Results for films with (110) faces, minimum direct gap and ionisation energy

Below, the minimum direct gap and ionisation energy of 16 films with (110) faces are shown. These values were obtained from HSE06@PBE calculations in GPAW 26.7.0. Before these calculations, the structures had been relaxed with PBEsol.

```
crystal        crystal structure                     film  minimum direct gap (eV)  ionisation energy (eV)
Li3Sb(110)                 Fm-3m                    4.6 Å                      1.0                   3.666
GaAlN2(110)               P4/mmm                   12.4 Å                      2.7                   5.110
Ga2AsP(110)                I-42d                   17.7 Å                      1.9                   5.474
InP(110)             zinc blende                   22.8 Å                      1.6                   5.555
Zn3TeSe2(110)                  –  12 Å, Te at the surface                      2.3                   5.582
Cs3I2Br(110)              P4/mmm                    9.4 Å                      4.5                   5.689
Al5As2P3(110)                  –  10 Å, As at the surface                      2.0                   5.909
GaP(110)             zinc blende                    3.9 Å                      2.8                   6.032
InAlN2(110)                I-42d                    6.6 Å                      2.4                   6.074
ZnSe(110)            zinc blende                   12.0 Å                      2.7                   6.345
Si4PN3O2(110)                  –    9 Å, P at the surface                      2.9                   6.409
NaBr(110)              rock salt                   12.6 Å                      4.8                   6.834
CaSO4(110)                 F-43m                    6.0 Å                      6.9                   8.803
LiF(110)               rock salt                   21.3 Å                      8.1                   8.993
ZrSiO4(110)             I4_1/amd                    4.7 Å                      5.9                   9.046
Mg2As2O7(110)               C2/m                    5.1 Å                      5.3                   9.069
```

In most cases, a higher ionisation energy goes with a larger minimum direct gap. Exceptions may occur. Against this tendency, the minimum direct gap of Al5As2P3(110) (2.0 eV) is smaller than that of GaAlN2(110) (2.7 eV), although Al5As2P3(110) has a higher ionisation energy (5.909 eV against 5.110 eV). The minimum direct gap ranges from 1.0 eV for Li3Sb(110) to 8.1 eV for LiF(110).